### Computed ionisation energy, minimum direct gap and electron affinity of selected films with (11-20) faces that contain tin

The following table gives calculated ionisation energy, minimum direct gap and electron affinity for 11 films with (11-20) faces that contain tin. The calculations used LDA and were carried out with CP2K. The crystal structures were relaxed beforehand with PBE.

```json
[
  {"crystal": "Si3SnC4(11-20)", "crystal structure": "P3m1", "film": "6.4 Å", "ionisation energy (eV)": 5.4, "minimum direct gap (eV)": 0.9, "electron affinity (eV)": 4.72},
  {"crystal": "MgSnN2(11-20)", "crystal structure": "P-6m2", "film": "3.7 Å", "ionisation energy (eV)": 5.1, "minimum direct gap (eV)": 0.8, "electron affinity (eV)": 4.86},
  {"crystal": "Si3GeSn2(11-20)", "crystal structure": "P3m1", "film": "4.2 Å, H-capped", "ionisation energy (eV)": 5.0, "minimum direct gap (eV)": 2.0, "electron affinity (eV)": 3.06},
  {"crystal": "CdSnTe3(11-20)", "crystal structure": "R3m", "film": "8.7 Å", "ionisation energy (eV)": 5.0, "minimum direct gap (eV)": 0.9, "electron affinity (eV)": 4.32},
  {"crystal": "Si3Ge2Sn(11-20)", "crystal structure": "P3m1", "film": "4.1 Å, H-capped", "ionisation energy (eV)": 5.0, "minimum direct gap (eV)": 2.1, "electron affinity (eV)": 2.92},
  {"crystal": "SnPb4Se5(11-20)", "crystal structure": "R-3m", "film": "4.4 Å", "ionisation energy (eV)": 5.0, "minimum direct gap (eV)": 1.3, "electron affinity (eV)": 3.71},
  {"crystal": "Sn2TeSe(11-20)", "crystal structure": "R-3m", "film": "8.8 Å", "ionisation energy (eV)": 4.9, "minimum direct gap (eV)": 0.7, "electron affinity (eV)": 4.24},
  {"crystal": "SiSn(11-20)", "crystal structure": "P3m1", "film": "8.5 Å, H-capped", "ionisation energy (eV)": 4.6, "minimum direct gap (eV)": 1.1, "electron affinity (eV)": 3.67},
  {"crystal": "Si2Ge3Sn(11-20)", "crystal structure": "P3m1", "film": "6.2 Å, H-capped", "ionisation energy (eV)": 4.6, "minimum direct gap (eV)": 1.4, "electron affinity (eV)": 3.30},
  {"crystal": "SiGe2Sn(11-20)", "crystal structure": "R3m", "film": "8.4 Å, H-capped", "ionisation energy (eV)": 4.4, "minimum direct gap (eV)": 1.2, "electron affinity (eV)": 3.49},
  {"crystal": "Ge2Sn(11-20)", "crystal structure": "P-3m1", "film": "8.6 Å, H-capped", "ionisation energy (eV)": 4.4, "minimum direct gap (eV)": 0.8, "electron affinity (eV)": 3.67}
]
```

Across the table, the minimum direct gap mostly falls as the electron affinity rises, though not in every case. One case that departs from this is Si3SnC4(11-20), whose electron affinity of 4.72 eV exceeds the 4.24 eV of Sn2TeSe(11-20), while its minimum direct gap of 0.9 eV is larger than the 0.7 eV of Sn2TeSe(11-20).